The following table contains the ionisation energy and band gap of 10 films that contain magnesium. These values were obtained by calculation with HSE06, run in VASP. The crystal structures had been relaxed with r2SCAN before these calculations were made.

```
crystal,crystal structure,film,ionisation energy (eV),band gap (eV)
Mg2TaN3(010),C2/m,4.6 Å,4.8,0.268
Mg2Si(311),antifluorite,22.9 Å,4.0,0.440
CaMg2Sb2(10-11),P-3m1,14.2 Å,5.3,1.542
MgTe(11-20),wurtzite,11.5 Å,6.4,3.444
MgZnO2(11-20),R3m,4.9 Å,6.5,3.607
MgZn2CdS4(010),Cm,7.8 Å,6.9,3.642
Mg5ZnO6(010),Cmmm,19.0 Å,5.5,3.963
Mg2SeS(11-20),–,"8 Å, S at the surface",7.0,4.072
MgH2(001),rutile,13.5 Å,6.1,4.416
MgO(11-20),wurtzite,16.5 Å,6.7,4.718
```

On the whole, where the band gap was larger, the ionisation energy was higher too. One exception was MgH2(001), whose band gap of 4.416 eV was larger than the 3.642 eV of MgZn2CdS4(010), while its ionisation energy, 6.1 eV, was lower than that of MgZn2CdS4(010), 6.9 eV. Another such case was found for Mg5ZnO6(010) and MgTe(11-20). Of the two, Mg5ZnO6(010) had the larger band gap, at 3.963 eV compared with 3.444 eV for MgTe(11-20), but its ionisation energy was lower, at 5.5 eV against 6.4 eV. No crystal in the table exceeded Mg2SeS(11-20) in ionisation energy (7.0 eV), and none fell below Mg2Si(311) (4.0 eV).